### Gap between filled and empty levels and defect formation energy across point defects in crystals that contain zinc

Let's look at 9 point defects in crystals that contain zinc. We use VASP with r2SCAN to calculate their gap between filled and empty levels and defect formation energy, and the table sums them up.

```
crystal      crystal structure                                             defect  gap between filled and empty levels (eV)  defect formation energy (eV)
Zn4TeSe3                 P-43m                Se-on-Te antisite, cell of 32 atoms                                     1.610                          -0.7
ZnCd5S6                   P3m1          S vacancy (site 4 of 6), cell of 47 atoms                                     1.315                           3.4
Zn2Cd2SeS3                P3m1                  Xe interstitial, cell of 33 atoms                                     0.542                           5.5
Zn3CdHg3Te7                R3m  Zn-on-Hg antisite (site 2 of 3), cell of 42 atoms                                     0.436                          -0.8
ZnGaPS                     R3m                       Ga vacancy, cell of 27 atoms                                     0.141                           4.8
ZnSnAsP                     Cc                        P vacancy, cell of 31 atoms                                     0.000                           1.9
Ba2ZnN2                 I4/mmm                  Li interstitial, cell of 26 atoms                                     0.000                           0.8
ZnHg3Te2Se2                 Cm                       Zn vacancy, cell of 31 atoms                                     0.000                           2.2
MgZnSe2                   R-3m                   H interstitial, cell of 29 atoms                                     0.000                           1.5
```

Knowing the gap between filled and empty levels of a crystal here tells us little about its defect formation energy. Each defect is neutral, and we count its energy with atoms going to or coming from the pure elements.